## Minimum direct gaps of crystals that contain bromine: Calculated Values

Calculated with G0W0@PBE in ABINIT 10.8.3, the minimum direct gaps of 8 crystals that contain bromine are collected in the table below. The crystal structures were relaxed beforehand with PBE+D3(BJ). Unlike the other columns, the mean atomic mass follows directly from the formula.

| crystal | structure | mean atomic mass (u) | minimum direct gap (eV) |
|---|---|---|---|
| Mg2BrCl3 | P3m1 | 39.1 | 7.0 |
| Li2CuBr2Cl | P3m1 | 45.4 | 3.6 |
| MgBr2 | CdI2 type | 61.4 | 6.4 |
| Mg2IBr3 | P3m1 | 69.2 | 4.8 |
| LiBiBr4 | C2/m | 89.3 | 3.9 |
| HfBrN | Pmmn | 90.8 | 3.4 |
| GaAuBr4 | C2/m | 97.7 | 3.1 |
| CdHgI2Br2 | P-4m2 | 121.1 | 2.4 |

Where the mean atomic mass is higher, the minimum direct gap is usually smaller. Compare Mg2IBr3 with Li2CuBr2Cl: the mean atomic mass is 69.2 u against 45.4 u, while the minimum direct gap is 4.8 eV against 3.6 eV, so Mg2IBr3 has the larger minimum direct gap despite the higher mean atomic mass. A mean minimum direct gap of 6.1 eV holds for the 3 crystals that contain magnesium. The remaining ones average 3.3 eV.